Using PET-OMat-S in UPET 0.3.1, we calculated the mean nearest-neighbour distance, density and formation energy of 12 crystals that contain tellurium, and the results are listed below. Mean atomic mass needs no calculation of the crystal. It is fixed by the formula.

| crystal | structure | mean nearest-neighbour distance (Å) | mean atomic mass (u) | density (g/cm³) | formation energy (eV/atom) |
|---|---|---|---|---|---|
| CrGeTe2 | P-3m1 | 2.91 | 94.96 | 6.102 | -0.015 |
| CdHgTeSe | Pmm2 | 2.76 | 129.89 | 6.447 | -0.346 |
| Cd12Te2Se9S | Cm | 2.68 | 97.79 | 5.312 | -0.592 |
| Zn8Te3SeS4 | P3m1 | 2.43 | 69.57 | 4.806 | -0.612 |
| Zn3Hg3Te5Se | P3m1 | 2.71 | 126.24 | 6.521 | -0.300 |
| Mg4TeSe3 | P-43m | 2.64 | 57.72 | 3.336 | -1.144 |
| GaGe2SbTe5 | Cm | 2.74 | 108.30 | 5.484 | -0.096 |
| GeSnSb4Te8 | P2/m | 3.02 | 121.37 | 6.537 | -0.020 |
| Hg6TeSeS4 | P3m1 | 2.62 | 128.20 | 7.294 | -0.121 |
| Zn2Cd2TeS3 | P3m1 | 2.48 | 72.42 | 4.756 | -0.574 |
| MnZn2NiTe4 | Pmm2 | 2.60 | 94.35 | 5.560 | -0.233 |
| Tl2Te5 | I4/m | 2.96 | 149.54 | 6.631 | -0.053 |

The largest mean nearest-neighbour distance in the table belongs to GeSnSb4Te8 (3.02 Å). The smallest mean nearest-neighbour distance belongs to Zn8Te3SeS4 (2.43 Å). A larger mean nearest-neighbour distance mostly comes with a higher formation energy in this table, though not in every case. Exceptions exist. For CdHgTeSe, the mean nearest-neighbour distance is 2.76 Å and the formation energy -0.346 eV/atom, for Hg6TeSeS4 they are 2.62 Å and -0.121 eV/atom, so the mean nearest-neighbour distance of CdHgTeSe is larger while its formation energy is lower. The mean nearest-neighbour distance of Mg4TeSe3 is 2.64 Å, almost the same as the 2.62 Å of Hg6TeSeS4. Their formation energy values are clearly apart, though, at -1.144 eV/atom and -0.121 eV/atom.